### Crystals of space group C2/m: maximum zone-centre phonon frequency without LO shift, bulk modulus and Young's modulus

The following table covers 19 crystals of space group C2/m and gives their maximum zone-centre phonon frequency without LO shift, bulk modulus and Young's modulus as calculated with PBEsol in VASP.

```
crystal     max. phonon at Γ, no LO shift (cm⁻¹)  bulk modulus (GPa)  Young's modulus (GPa)
Ti5VC6                                       738                 276                  485.0
Zr4CN3                                       598                 262                  418.3
Sc2AlN3                                      704                 222                  382.2
YSc4N5                                       612                 203                  368.4
AlIn4N5                                      586                 192                  285.3
ZnSiO3                                       908                 180                  171.5
Sr2ZrHfN4                                    595                 166                  290.6
WAs2                                         298                 165                  239.4
AlNi                                         391                 164                  201.5
In2Si2O7                                    1131                 162                  167.9
ScIn2Cu3O6                                   665                 137                  102.2
Li2ZnGeO4                                    598                 120                  149.1
Al5Ni                                        396                 107                  118.7
Al5Cu                                        351                  95                   94.4
Sr2AgAuO4                                    559                  92                   89.3
Li4AgF5                                      538                  57                   43.2
NaLiY2Se4                                    237                  43                   67.5
Na2CdSnSe4                                   205                  40                   56.7
K2LaLuTe4                                    148                  29                   43.1
```

A higher Young's modulus usually goes with a higher bulk modulus in this set. Compare WAs2 and ZnSiO3. The Young's modulus of WAs2 is higher, 239.4 GPa against 171.5 GPa, yet its bulk modulus of 165 GPa is lower than the 180 GPa of ZnSiO3. For the 5 crystals that contain nitrogen, the Young's modulus averages 349.0 GPa. The rest average 145.0 GPa. Ti5VC6 has the highest Young's modulus in the table, at 485.0 GPa, and K2LaLuTe4 the lowest, at 43.1 GPa.